For 10 crystals that contain lead, the band gaps were calculated with LAK using VASP. The results are collected in the following table. The atomic positions and cell parameters were fixed at the result of a preceding relaxation with r2SCAN. Mean atomic masses are included for reference. They follow from the formula and are not outputs of the calculations.

\begin{tabular}{lrr}
\hline
crystal & band gap (eV) & mean atomic mass (u) \\
\hline
ZrHf2Pb3O9 (Cm) & 3.686 & 80.92 \\
Li2GePbS4 (I-42m) & 2.960 & 52.74 \\
TaFePb2O6 (Pmm2) & 0.531 & 74.72 \\
Cr3NiPb4 (P-3m1) & 0.000 & 130.44 \\
Si3Ge2PbC2 (Pm) & 0.230 & 57.59 \\
SrNb2PbO6 (P4/mmm) & 0.000 & 57.66 \\
Mo2Pb3O7 (I4/mmm) & 0.000 & 77.12 \\
AgSn2Pb2 (Ccc2) & 0.000 & 151.94 \\
Pb6Te5Se (P-3m1) & 1.168 & 163.35 \\
ZrNb2Pb3O9 (P4/mmm) & 0.000 & 69.51 \\
\hline
\end{tabular}

No clear relation between the mean atomic mass and the band gap can be seen in this table.